## Data set: surface energy, density of states near the Fermi level and work function of films with (110) faces

The table below collects the surface energy, density of states near the Fermi level and work function for 14 films with (110) faces. Every value comes from a PBEsol calculation carried out in CP2K.

| crystal | crystal structure | film | surface energy (J/m²) | DOS within 0.2 eV of the Fermi level (states/eV per atom) | work function (eV) |
|---|---|---|---|---|---|
| HfTi2N3(110) | I4/mmm | 8.7 Å | 1.63 | 0.468 | 2.531 |
| LaSe(110) | rock salt | 6.4 Å | 0.95 | 0.530 | 2.585 |
| Ti2NbN3(110) | I4/mmm | 8.6 Å | 1.43 | 0.470 | 3.033 |
| HfTaC2(110) | P4/mmm | 4.5 Å | 2.11 | 0.259 | 3.445 |
| Hf3C2N(110) | I4/mmm | 9.1 Å | 1.89 | 0.196 | 3.569 |
| LuYAgOs(110) | F-43m | 9.7 Å | 1.44 | 0.653 | 3.624 |
| Li2InAg(110) | F-43m | 6.9 Å | 0.89 | 0.435 | 3.925 |
| In(110) | I4/mmm | 13.5 Å | 0.44 | 0.504 | 3.959 |
| MgSc2Al(110) | Heusler | 4.9 Å | 1.39 | 1.514 | 4.051 |
| Mo5As4(110) | I4/m | 6.8 Å | 1.24 | 0.869 | 4.182 |
| MnNi2Sb(110) | Heusler | 4.2 Å | 1.14 | 0.740 | 4.471 |
| TaNbRu2(110) | P4/mmm | 8.6 Å | 2.67 | 0.975 | 4.862 |
| TaAlRu2(110) | Heusler | 4.3 Å | 2.83 | 0.774 | 4.919 |
| Al2CoNi(110) | P4/mmm | 4.0 Å | 2.17 | 0.833 | 4.941 |

- The work functions and densities of states near the Fermi level in the table broadly rise together, so that a crystal with a larger work function usually also has a higher density of states near the Fermi level.
- An example that runs the other way is Li2InAg(110), whose work function of 3.925 eV is larger than the 2.585 eV of LaSe(110), while its density of states near the Fermi level, 0.435 states/eV per atom, is lower than the 0.530 states/eV per atom found for LaSe(110).
- In addition, the data set shows TaAlRu2(110) with a larger work function than MgSc2Al(110) (4.919 eV and 4.051 eV, respectively), and TaAlRu2(110) still ends up with a lower density of states near the Fermi level, 0.774 states/eV per atom as opposed to 1.514 states/eV per atom.
- The density of states near the Fermi level ranges from 0.196 states/eV per atom for Hf3C2N(110) up to 1.514 states/eV per atom for MgSc2Al(110).
- Splitting the table into the 3 crystals that contain aluminium and all others gives mean densities of states near the Fermi level of 1.040 states/eV per atom and 0.554 states/eV per atom, respectively.